The table below lists the effective hole mass, volume per atom and band gap of 11 crystals that contain tellurium. I calculated all values with HISS in the unnamed plane-wave code.

```
crystal,hole mass (mₑ),volume per atom (Å³),band gap (eV)
Zn3In3As2PTe3 (Cm),0.19,27.715,1.47
CdCuAgGeTe4 (I-4),0.21,30.161,0.99
Ga2CuAgTe2SeS (P1),0.29,25.079,1.79
Mg2GaAgTe4 (I-42m),0.44,32.025,2.57
Zn3In3AsP2Te3 (Cm),0.21,27.218,1.59
Zn2AlAgTe4 (I-42m),0.35,29.484,2.42
NaZn2AlTe4 (I-42m),0.39,31.052,2.49
Ga2CuAgTe2S2 (C2),0.31,24.194,1.88
Ag2HgSnTe3S (Cc),0.27,31.122,0.68
Al2GaCd3Bi3Te3 (Cm),0.07,32.956,0.55
Zn2AlAuTe4 (I-42m),0.32,29.054,2.09
```

Crystals with a larger band gap mostly have a larger effective hole mass as well. The tendency does not hold for Zn3In3As2PTe3 and Ag2HgSnTe3S: although the band gap of Zn3In3As2PTe3 (1.47 eV) is larger than that of Ag2HgSnTe3S (0.68 eV), the effective hole mass of Zn3In3As2PTe3 (0.19 mₑ) is smaller than that of Ag2HgSnTe3S (0.27 mₑ). The band gap ranges from 0.55 eV for Al2GaCd3Bi3Te3 up to 2.57 eV for Mg2GaAgTe4.